## Calculated values: density and effective hole mass of crystals of space group P2

The table below lists density and effective hole mass for 6 crystals of space group P2, calculated with PBEsol in VASP.

```
crystal     density (g/cm³)  hole mass (mₑ)
LaYNb2O8               5.88             1.9
Si2GeSnO8              5.70             1.8
V2GaInO8               5.55             1.1
Sc6AlInN8              4.92             0.5
Si2GeSnSe8             4.09             1.5
Si2GeSnS8              2.54             2.2
```

- I see no consistent connection between effective hole mass and density in these data.
- The largest effective hole mass in the table belongs to Si2GeSnS8 (2.2 mₑ), the smallest to Sc6AlInN8 (0.5 mₑ).
- Splitting the table, the 3 crystals that contain germanium average 1.8 mₑ in effective hole mass, against 1.2 mₑ for all others.